### Nitrogen-doped crystals: calculated gap between filled and empty levels and maximum atomic spin moment

Listed below are the calculated gap between filled and empty levels and maximum atomic spin moment of 10 nitrogen-doped crystals. All values come from r2SCAN calculations carried out in the unnamed code.

```
crystal   crystal structure                                                              defect  gap between filled and empty levels (eV)  max. spin moment of an atom (μB)
SiO2                 P3_221                                           N-doped, cell of 27 atoms                                       1.8                              0.55
MoO3                 P2_1/c                                           N-doped, cell of 32 atoms                                       0.8                              0.57
TiO2                   Pnnm  N-doped, −1.5% biaxial strain in the (100) plane, cell of 48 atoms                                       1.3                              0.62
LiNbO3                  R3c                                           N-doped, cell of 40 atoms                                       1.1                              0.63
Tl2O                      –                                    N-doped, sheet, cell of 36 atoms                                       0.7                              0.64
ZrO2               I4_1/amd                                           N-doped, cell of 30 atoms                                       1.5                              0.65
Sc2O3                  R-3c                                           N-doped, cell of 40 atoms                                       1.5                              0.66
MgGeSnO5               Amm2                                           N-doped, cell of 48 atoms                                       2.0                              0.67
CdSnO3                  R-3                                           N-doped, cell of 40 atoms                                       1.3                              0.72
MgVO3                  Cmcm                                           N-doped, cell of 40 atoms                                       0.9                              0.79
```

Knowing the maximum atomic spin moment of a crystal in this table gives no clear indication of its gap between filled and empty levels. The largest gap between filled and empty levels in the table belongs to N-doped MgGeSnO5, at 2.0 eV, and the smallest to N-doped Tl2O, at 0.7 eV.